# Results: mean nearest-neighbour distance and density of crystals that contain palladium

This page collects the mean nearest-neighbour distance and density of 10 crystals that contain palladium, as calculated with MEAM in LAMMPS 22 Jul 2025. No calculation is needed for the mean atomic mass, which is fixed by the chemical formula.

| crystal | structure | mean nearest-neighbour distance (Å) | density (g/cm³) | mean atomic mass (u) |
|---|---|---|---|---|
| CuPd3 | I4/mmm | 2.683 | 11.5 | 96 |
| FePd3 | Cu3Au type | 2.720 | 10.9 | 94 |
| CoPd | Pmma | 2.612 | 10.7 | 83 |
| FePd | CsCl type | 2.574 | 10.3 | 81 |
| TiPd | CsCl type | 2.727 | 8.2 | 77 |
| Ni5Pd3 | I4/mmm | 2.611 | 10.1 | 77 |
| Co2Pd | CdI2 type | 2.524 | 10.0 | 75 |
| Co7Pd3 | P3m1 | 2.535 | 9.8 | 73 |
| Ni3Pd | Cu3Au type | 2.577 | 9.7 | 71 |
| Ni6Pd | R-3 | 2.499 | 9.4 | 66 |

TiPd has the largest mean nearest-neighbour distance in the table, at 2.727 Å, while Ni6Pd has the smallest mean nearest-neighbour distance, at 2.499 Å. The mean atomic mass and the mean nearest-neighbour distance go roughly together in this table, in that a higher mean atomic mass usually comes with a larger mean nearest-neighbour distance. Comparing CoPd and TiPd shows an exception. The mean atomic mass is higher for CoPd (83 u) than for TiPd (77 u). The mean nearest-neighbour distance, however, is smaller for CoPd (2.612 Å) than for TiPd (2.727 Å). The same happens with Co2Pd and Ni3Pd: Co2Pd has the higher mean atomic mass (75 u vs 71 u), while its mean nearest-neighbour distance (2.524 Å) is smaller than that of Ni3Pd (2.577 Å).